I calculated the maximum zone-centre phonon frequency without LO shift and mean nearest-neighbour distance of 9 crystals that contain titanium with PET-MAD-S 1.6 in UPET 0.3.1 and list the results in the table below. The mean atomic mass is taken from the formula of each crystal and does not come from the computations.

```
crystal     structure  max. phonon at Γ, no LO shift (cm⁻¹)  mean nearest-neighbour distance (Å)  mean atomic mass (u)
Ti5SiN8          R-3m                                 834.3                                 1.95                 27.11
TiWO4            Pmma                                 715.7                                 1.93                 49.28
BaSrTi2O6      P4/mmm                                 694.6                                 2.13                 41.67
TiTaCN             Cm                                 657.6                                 2.15                 63.71
Ti2MoCN2         P3m1                                 628.2                                 2.11                 38.62
TiTa2Nb3N6         Cm                                 623.7                                 2.16                 64.38
HfTi4CN4         Imm2                                 597.8                                 2.13                 43.80
TiWSiGe          Pmm2                                 387.1                                 2.62                 83.11
TiInAgPd        F-43m                                 223.4                                 2.81                 94.24
```

I observe a tendency for the maximum zone-centre phonon frequency without LO shift to decrease as the mean nearest-neighbour distance increases, with some exceptions. An exception: BaSrTi2O6 has a larger mean nearest-neighbour distance than Ti2MoCN2 (2.13 Å against 2.11 Å), yet its maximum zone-centre phonon frequency without LO shift of 694.6 cm⁻¹ is higher than the 628.2 cm⁻¹ of Ti2MoCN2. I find the highest maximum zone-centre phonon frequency without LO shift for Ti5SiN8 and the lowest for TiInAgPd, at 834.3 cm⁻¹ and 223.4 cm⁻¹ respectively.